Using CP2K 2026.2 with LDA, we computed the distance to the site's neighbours and change in volume per atom of 9 point defects in crystals that contain cadmium, and the table reports the results.

| crystal | crystal structure | defect | mean distance to neighbours (Å) | change in volume (%) |
|---|---|---|---|---|
| Cd2HgTe3 | P3m1 | P-doped, cell of 24 atoms | 2.4775 | −3.0 |
| MgCdS2 | R-3m | Ga-doped, cell of 28 atoms | 2.5802 | −0.8 |
| CdHg2Te2Se | P3m1 | As-doped, cell of 24 atoms | 2.5626 | −0.8 |
| CdHg3Se4 | P-42m | Ga-doped, −0.5% biaxial strain in the (001) plane, cell of 32 atoms | 2.4496 | −0.3 |
| ZnCdO2 | P3m1 | 16.7% In | 2.1222 | 0.3 |
| Cd3Hg3Se4S2 | P3m1 | 8.33% Sb | 2.7001 | 0.9 |
| Cd2TeSe | R3m | Sb-doped, cell of 28 atoms | 2.7247 | 1.1 |
| CdO | zinc blende | 12.5% Y | 2.1289 | 1.5 |
| CdGeAs2 | Aem2 | 12.5% Sb | 2.6509 | 1.7 |

The data give no clear sign that the change in volume per atom depends on the distance to the site's neighbours.